Calculated density of states near the Fermi level and Fermi velocity for 10 crystals that contain platinum follow. Method: LDA, program: Quantum ESPRESSO. Geometry came from a prior PBEsol relaxation. Atomic masses were taken from the formulas. They are not calculation output.

| crystal | structure | DOS within 0.2 eV of the Fermi level (states/eV per atom) | mean atomic mass (u) | mean Fermi velocity (×10⁵ m/s) |
|---|---|---|---|---|
| NiPtGe | I-4m2 | 0.3 | 109 | 8.5 |
| PtTeSe | P3m1 | 0.3 | 134 | 5.4 |
| NbPt2 | Immm | 0.5 | 161 | 6.3 |
| YTaPt2 | Amm2 | 0.6 | 165 | 3.5 |
| PtMo | Pmma | 0.7 | 146 | 3.8 |
| CoPt | Pmma | 1.0 | 127 | 3.2 |
| CoNi2Pt | R-3m | 1.2 | 93 | 3.1 |
| NiPt | R-3m | 1.5 | 127 | 3.3 |
| MnNi2Pt | R-3m | 1.6 | 92 | 2.4 |
| PdPt3 | R-3m | 1.8 | 173 | 3.7 |

Fermi velocity and density of states near the Fermi level tend to move in opposite directions: where Fermi velocity is higher, density of states near the Fermi level is usually lower. PdPt3 and CoPt go against this tendency. PdPt3 has the higher Fermi velocity (3.7 ×10⁵ m/s against 3.2 ×10⁵ m/s), yet its density of states near the Fermi level is higher: 1.8 states/eV per atom against 1.0 states/eV per atom. At the top of the Fermi velocity range is NiPtGe with 8.5 ×10⁵ m/s. At the bottom is MnNi2Pt with 2.4 ×10⁵ m/s.